Calculations with r2SCAN in VASP give the electron affinity and mean nearest-neighbour distance of the 13 films with (0001) faces listed in the table below.

\begin{tabular}{lrrrr}
\hline
crystal & crystal structure & film & electron affinity (eV) & mean nearest-neighbour distance (Å) \\
\hline
MgSiO3(0001) & R-3 & 18.3 Å & 0.609 & 1.807 \\
La2O3(0001) & P-3m1 & 6.0 Å & 1.393 & 2.424 \\
LuOF(0001) & R-3m & 6.2 Å & 1.744 & 2.246 \\
Sr3CrN3(0001) & P6\_3/m & 5.2 Å & 1.784 & 2.088 \\
BeF2(0001) & P3\_121 & 7.0 Å & 2.144 & 1.488 \\
Na3Bi(0001) & P6\_3/mmc & 14.4 Å & 2.395 & 3.148 \\
ScInO3(0001) & R-3 & 9.6 Å & 3.067 & 2.065 \\
LaCl3(0001) & P6\_3/m & 4.4 Å & 3.398 & 2.804 \\
Ga2O3(0001) & R-3c & 6.7 Å & 3.577 & 1.865 \\
Fe2O3(0001) & R-3c & 8.8 Å & 3.618 & 1.873 \\
GaAs(0001) & R-3m & 6.7 Å & 3.666 & 2.371 \\
In2O3(0001) & R-3c & 4.9 Å & 4.051 & 2.031 \\
Si3N4(0001) & P6\_3/m & 4.4 Å & 4.342 & 1.661 \\
\hline
\end{tabular}

Of all the crystals in the table, Na3Bi(0001) has the largest mean nearest-neighbour distance, 3.148 Å, and BeF2(0001) the smallest, 1.488 Å. One looks in vain here for a clear link between the electron affinity and the mean nearest-neighbour distance.